For 6 oxygen-doped crystals that contain nitrogen, the table gives the substitution energy and maximum atomic spin moment obtained from PBE calculations in VASP.

```
crystal   crystal structure                     defect  substitution energy (eV)  max. spin moment of an atom (μB)
CrMo7N8                  Cm  O-doped, cell of 32 atoms                      -1.4                              0.73
Ge2SiN4               I-42d  O-doped, cell of 28 atoms                      -0.7                              0.29
Si3Ge3N8                 R3  O-doped, cell of 28 atoms                      -0.5                              0.28
B4P3N                 P-43m  O-doped, cell of 32 atoms                      -0.1                              0.27
GaAl3N4                  Pm  O-doped, cell of 32 atoms                      -0.6                              0.25
B6PN5                    Cm  O-doped, cell of 36 atoms                       1.9                              0.18
```

Taken over the whole table, a lower substitution energy is mostly found together with a larger maximum atomic spin moment. Compare O-doped Si3Ge3N8 and O-doped GaAl3N4. Although the maximum atomic spin moment of O-doped Si3Ge3N8 is larger (0.28 μB against 0.25 μB), its substitution energy (-0.5 eV) is higher than the -0.6 eV of O-doped GaAl3N4. Of all entries, O-doped B6PN5 shows the highest substitution energy and O-doped CrMo7N8 the lowest, with 1.9 eV and -1.4 eV respectively.